**Crystals that contain germanium: density and mean nearest-neighbour distance**

For 15 crystals that contain germanium, the density and mean nearest-neighbour distance were calculated with r2SCAN using VASP, and the results are given below. The mean atomic mass followed from the formula and was not part of the calculated results.

```
crystal        structure  density (g/cm³)  mean nearest-neighbour distance (Å)  mean atomic mass (u)
Si2GeN4           spinel              5.0                                1.877                  26.4
Si5Ge2C3            Imm2              3.8                                2.012                  32.2
Si2GeC                P1              3.9                                2.025                  35.2
Sc2GeS4             Cccm              3.3                                2.570                  41.5
GeSnO4                P2              4.4                                1.795                  42.6
CdGeO3              R-3c              7.4                                1.975                  46.6
GaGe         zinc blende              5.1                                2.472                  71.2
Co3PdGe4              Pm              8.7                                2.349                  71.7
TiTa2Si3Ge3           C2              8.7                                2.607                  79.1
Cd2Ge2I3N3            R3              5.4                                2.299                  79.3
Ta4Si7Ge            Imm2              9.3                                2.672                  82.8
WSiGe               Cmcm             11.1                                2.624                  94.9
SiGe3Sn6              Pm              5.3                                2.616                  95.8
CdAu2GeTe4          Pmm2              7.1                                2.695                 136.2
Al2Pt9Ge           P-3m1             17.5                                2.741                 156.9
```

The calculated density was highest for Al2Pt9Ge (17.5 g/cm³) and lowest for Sc2GeS4 (3.3 g/cm³). As a tendency, the density was higher for crystals with a higher mean atomic mass. SiGe3Sn6 and Co3PdGe4 did not follow this tendency. SiGe3Sn6 had the higher mean atomic mass of the two (95.8 u against 71.7 u), but its density of 5.3 g/cm³ was lower than the 8.7 g/cm³ of Co3PdGe4. For SiGe3Sn6 the atoms were heavier on average than for Co3PdGe4, but they took up more room (29.80 Å³ against 13.66 Å³), and this made SiGe3Sn6 the less dense one. Another exception was found for Sc2GeS4 and Si2GeN4. The mean atomic mass of Sc2GeS4, 41.5 u, was higher than that of Si2GeN4, 26.4 u, but the density of Sc2GeS4, 3.3 g/cm³, was lower than that of Si2GeN4, 5.0 g/cm³. Although its atoms were heavier, Sc2GeS4 was the less dense of the two because they took up more room, with a volume per atom of 20.74 Å³ against 8.81 Å³ for Si2GeN4. A similar mean atomic mass did not mean a similar density: WSiGe and SiGe3Sn6 had 94.9 u and 95.8 u, yet 11.1 g/cm³ and 5.3 g/cm³. The calculations did not settle whether every crystal listed can be made. Some are known only on paper.